**Calculated densities of states near the Fermi level of crystals of three elements**

We compute the densities of states near the Fermi level of 13 crystals of three elements with PBE, using Quantum ESPRESSO, and collect the results in the table below. The geometries stem from an earlier relaxation at the PBE+D3(BJ) level. Unlike the other columns, the mean atomic mass is not a calculated result. It follows from the formula alone.

| crystal | structure | DOS within 0.2 eV of the Fermi level (states/eV per atom) | mean atomic mass (u) |
|---|---|---|---|
| VTeS | P-3m1 | 0.617 | 70.20 |
| VPC2 | P6_3mc | 0.650 | 26.48 |
| ReTeS | P6_3mc | 0.782 | 115.29 |
| ReTeS | R3m | 0.818 | 115.29 |
| ReSeS | P6_3mc | 0.715 | 99.08 |
| VSnTe4 | P2/m | 0.725 | 113.34 |
| PtSnTe4 | P2/m | 0.369 | 137.36 |
| ReMoSe4 | P-6m2 | 0.559 | 99.67 |
| IrAsI | P3m1 | 0.451 | 131.35 |
| VSnS4 | P2/m | 0.454 | 49.65 |
| NbSbSe4 | P2/m | 0.208 | 88.43 |
| NbWS4 | Cm | 0.447 | 67.50 |
| Ru2Br5Cl | Amm2 | 0.730 | 79.64 |

We find no clear trend linking the mean atomic mass to the density of states near the Fermi level across these crystals. Of all entries, ReTeS (R3m) shows the highest density of states near the Fermi level, at 0.818 states/eV per atom, while NbSbSe4 shows the lowest density of states near the Fermi level, at 0.208 states/eV per atom. We split the table into the 4 crystals that contain rhenium and the others. Their mean density of states near the Fermi level is 0.719 states/eV per atom and 0.517 states/eV per atom, respectively.